**Computed values: volume per atom and density of crystals that contain titanium**

Below are the volume per atom and density of 6 crystals that contain titanium. We calculated them with r2SCAN, using the unnamed plane-wave code. Mean atomic mass comes from the chemical formula alone. No calculation was needed for it.

\begin{tabular}{lrrr}
\hline
crystal & mean atomic mass (u) & volume per atom (Å³) & density (g/cm³) \\
\hline
TiSi2GeO8 (C2) & 25.39 & 15.81 & 2.666 \\
Ti2CN (Pnnm) & 30.44 & 9.86 & 5.129 \\
TiV4Si3 (I4/mcm) & 41.99 & 13.21 & 5.278 \\
Ti2AlAg (P3m1) & 57.65 & 16.79 & 5.702 \\
Ti3Ta3Si4 (Amm2) & 79.88 & 15.31 & 8.664 \\
TiTaNbC3 (I4mm) & 59.63 & 10.87 & 9.111 \\
\hline
\end{tabular}

Do not look for a pattern between density and volume per atom here. The table shows none. Density is the mean atomic mass divided by the volume per atom. With mass in u and volume in Å³, multiply by 1.6605 to get g/cm³.